## Calculated maximum atomic spin moment and density of states near the Fermi level of point defects in crystals that contain iron

For 12 point defects in crystals that contain iron, we calculated the maximum atomic spin moment and density of states near the Fermi level with PBE, using GPAW. The results are collected in the table below.

```json
[
  {"crystal": "Zr2FeB2", "crystal structure": "P4/mbm", "defect": "25% C", "max. spin moment of an atom (μB)": 0.8, "DOS within 0.4 eV of the Fermi level (states/eV per atom)": 0.492},
  {"crystal": "FeNiB2", "crystal structure": "Pmc2_1", "defect": "25% S", "max. spin moment of an atom (μB)": 1.5, "DOS within 0.4 eV of the Fermi level (states/eV per atom)": 0.611},
  {"crystal": "CrFeN2", "crystal structure": "P3m1", "defect": "25% S", "max. spin moment of an atom (μB)": 1.6, "DOS within 0.4 eV of the Fermi level (states/eV per atom)": 0.691},
  {"crystal": "Al2FeB6", "crystal structure": "R-3m", "defect": "12.5% Ge", "max. spin moment of an atom (μB)": 1.7, "DOS within 0.4 eV of the Fermi level (states/eV per atom)": 0.217},
  {"crystal": "Fe2P", "crystal structure": "P-62m", "defect": "As-doped, cell of 27 atoms", "max. spin moment of an atom (μB)": 2.2, "DOS within 0.4 eV of the Fermi level (states/eV per atom)": 0.911},
  {"crystal": "FeTe", "crystal structure": "NiAs type", "defect": "Fe vacancy, cell of 31 atoms", "max. spin moment of an atom (μB)": 2.2, "DOS within 0.4 eV of the Fermi level (states/eV per atom)": 0.971},
  {"crystal": "FeSe", "crystal structure": "NiAs type", "defect": "25% As", "max. spin moment of an atom (μB)": 2.3, "DOS within 0.4 eV of the Fermi level (states/eV per atom)": 1.109},
  {"crystal": "Fe2As", "crystal structure": "P4/nmm", "defect": "As vacancy, cell of 23 atoms", "max. spin moment of an atom (μB)": 2.6, "DOS within 0.4 eV of the Fermi level (states/eV per atom)": 0.921},
  {"crystal": "FeCoNi", "crystal structure": "I4mm", "defect": "Ni vacancy, cell of 26 atoms", "max. spin moment of an atom (μB)": 2.7, "DOS within 0.4 eV of the Fermi level (states/eV per atom)": 1.098},
  {"crystal": "FeI2", "crystal structure": "–", "defect": "8.33% Ga, sheet", "max. spin moment of an atom (μB)": 3.3, "DOS within 0.4 eV of the Fermi level (states/eV per atom)": 0.852},
  {"crystal": "Fe2SiO4", "crystal structure": "spinel", "defect": "Ge-doped, cell of 28 atoms", "max. spin moment of an atom (μB)": 3.5, "DOS within 0.4 eV of the Fermi level (states/eV per atom)": 0.435},
  {"crystal": "Mg6CdFeO8", "crystal structure": "P4/mmm", "defect": "Fe-on-Mg antisite (site 3 of 3), cell of 32 atoms", "max. spin moment of an atom (μB)": 3.5, "DOS within 0.4 eV of the Fermi level (states/eV per atom)": 0.178}
]
```

For these crystals, knowing the density of states near the Fermi level tells you little about the maximum atomic spin moment. For the 3 entries that contain boron, the maximum atomic spin moment averages 1.3 μB. The remaining entries average 2.7 μB.